Table of titanium interstitials with their maximum shift of a host atom, defect formation energy and density of states near the Fermi level

The table below lists the maximum shift of a host atom, defect formation energy and density of states near the Fermi level of 9 titanium interstitials, all calculated with r2SCAN in the unnamed plane-wave code.

```
crystal     crystal structure                                                                    defect  max. shift of a host atom (Å)  defect formation energy (eV)  DOS within 0.4 eV of the Fermi level (states/eV per atom)
Ti5Se4                   I4/m                                         Ti interstitial, cell of 28 atoms                          0.159                         0.758                                                        0.7
Y3Ti3Al2C2               P4mm                                         Ti interstitial, cell of 31 atoms                          1.092                         1.100                                                        0.7
TiWC2                   P-6m2                                         Ti interstitial, cell of 33 atoms                          0.141                         2.744                                                        0.4
Ti3MoN2                  Imm2  Ti interstitial, −3% biaxial strain in the (001) plane, cell of 31 atoms                          1.196                         2.857                                                        0.5
Ti3Mo3P4C2              P-3m1                                         Ti interstitial, cell of 49 atoms                          1.800                         3.323                                                        0.4
Ti                     P6/mmm                                         Ti interstitial, cell of 37 atoms                          0.365                         4.173                                                        1.0
Ti4As3                  I-43d                                         Ti interstitial, cell of 29 atoms                          0.316                         4.929                                                        0.7
Ti2N                 I4_1/amd                                         Ti interstitial, cell of 31 atoms                          0.949                         6.510                                                        0.5
HfTi4N4                  I4/m                                         Ti interstitial, cell of 37 atoms                          0.517                         6.920                                                        0.5
```

The maximum shift of a host atom and the density of states near the Fermi level don't appear to be related in any obvious way here. The Ti interstitial in Ti3Mo3P4C2 has the largest maximum shift of a host atom in the table (1.800 Å), and the Ti interstitial in TiWC2 has the smallest maximum shift of a host atom (0.141 Å). Defect energies are for neutral defects, with atoms exchanged with the pure elements.